# Calculated Young's modulus, volume per atom and bulk modulus of crystals of space group P2/m

We report calculated Young's modulus, volume per atom and bulk modulus for 10 crystals of space group P2/m. Calculations used SevenNet-0 in SevenNet. These calculations do not establish whether all of these crystals can be synthesised. Some are known only as computed structures.

```
crystal      Young's modulus (GPa)  volume per atom (Å³)  bulk modulus (GPa)
Li2VInO4                      96.6                  10.5                  99
Li2VAlO4                      91.4                   9.0                  99
Li2VGaO4                     113.0                   9.4                 106
Li2CoGeO4                    110.0                   9.2                 110
Ti3TaAl6Ni2                   86.2                  15.0                 148
FeNi2Cu                      161.1                  11.2                 176
Ni2PdPt                      169.6                  13.5                 200
Fe2Ni4CuPt                   190.3                  11.8                 204
NbW3                         116.2                  16.6                 280
WMo7N8                       360.0                  10.2                 338
```

In most cases the Young's modulus is higher where the bulk modulus is higher. Ti3TaAl6Ni2 deviates from this trend: its bulk modulus (148 GPa) exceeds that of Li2VInO4 (99 GPa), yet its Young's modulus (86.2 GPa) is lower than that of Li2VInO4 (96.6 GPa).